This table gives calculated formation energy, mean nearest-neighbour distance and shear modulus for 7 crystals of space group F-43m. The method is PBEsol, and the program is GPAW 26.7.0.

| crystal | formation energy (eV/atom) | mean nearest-neighbour distance (Å) | shear modulus (GPa) |
|---|---|---|---|
| KAl2Ga | 0.2748 | 3.0240 | 6.74 |
| Na2AgSn | -0.1376 | 3.0399 | 16.54 |
| ZrInFeCo | -0.2212 | 2.6723 | 92.98 |
| LiAgPtSn | -0.4383 | 2.7703 | 19.67 |
| TiAlIrRu | -0.9499 | 2.6157 | 141.36 |
| LiGaInPt | -0.5524 | 2.7396 | 27.46 |
| Na4WMoO8 | -2.1274 | 1.9489 | 30.98 |

Of all entries, TiAlIrRu shows the highest shear modulus and KAl2Ga the lowest shear modulus. In general, the shear modulus is lower where the mean nearest-neighbour distance is larger, though not in every case. The tendency does not hold for Na2AgSn and KAl2Ga. The mean nearest-neighbour distance of Na2AgSn is larger (3.0399 Å against 3.0240 Å), but its shear modulus is higher (16.54 GPa against 6.74 GPa).